We report calculated minimum direct gaps for 9 crystals of three elements. Calculations used rVV10 in VASP. Crystal structures were relaxed beforehand with PBE. The mean atomic mass is not a calculated quantity. It follows directly from the chemical formula.

```
crystal                    minimum direct gap (eV)  mean atomic mass (u)
PbTiO3 (cubic perovskite)                      1.6                    61
YInN2 (I4_1/amd)                               1.2                    58
Na2PtO2 (Immm)                                 1.8                    55
Rb2PtF6 (P-3m1)                                2.6                    53
AlInP2 (R3m)                                   1.3                    51
NaGeN (P6_3mc)                                 1.7                    37
MgZnO2 (P3m1)                                  1.3                    30
Ti2N2O (Cmc2_1)                                2.1                    28
Sc3AlN4 (I4/mmm)                               0.4                    27
```

No clear relation between minimum direct gap and mean atomic mass is apparent in this set. Among the listed crystals, minimum direct gap is largest for Rb2PtF6 (2.6 eV) and smallest for Sc3AlN4 (0.4 eV).